Calculations with PBEsol in Quantum ESPRESSO 7.5 gave the work function and density of states near the Fermi level of 8 films with (100) faces. The table below shows the results.

| crystal | crystal structure | film | work function (eV) | DOS within 0.2 eV of the Fermi level (states/eV per atom) |
|---|---|---|---|---|
| AgIrGe2(100) | Pmn2_1 | 3.7 Å | 4.9 | 0.658 |
| WMoN2(100) | Imm2 | 7.1 Å | 4.5 | 0.640 |
| FeCo(100) | Cmmm | 7.0 Å | 4.2 | 1.014 |
| Cu3Si(100) | – | 7 Å, Cu at the surface | 4.7 | 0.261 |
| HfTa5Nb(100) | – | 10 Å, Hf at the surface | 3.7 | 1.412 |
| NbW(100) | Cmmm | 8.0 Å | 4.0 | 0.995 |
| RuO2(100) | P4_2/mnm | 8.9 Å | 5.6 | 0.549 |
| MoP2(100) | Cmc2_1 | 9.4 Å | 4.4 | 0.582 |

The density of states near the Fermi level and the work function tend to move in opposite directions. A higher density of states near the Fermi level usually goes with a smaller work function. The tendency does not hold for AgIrGe2(100) and MoP2(100). The density of states near the Fermi level of AgIrGe2(100) is higher: 0.658 states/eV per atom against 0.582 states/eV per atom. But its work function is larger: 4.9 eV against 4.4 eV. The smallest work function is found for HfTa5Nb(100), with 3.7 eV. The largest is found for RuO2(100), with 5.6 eV.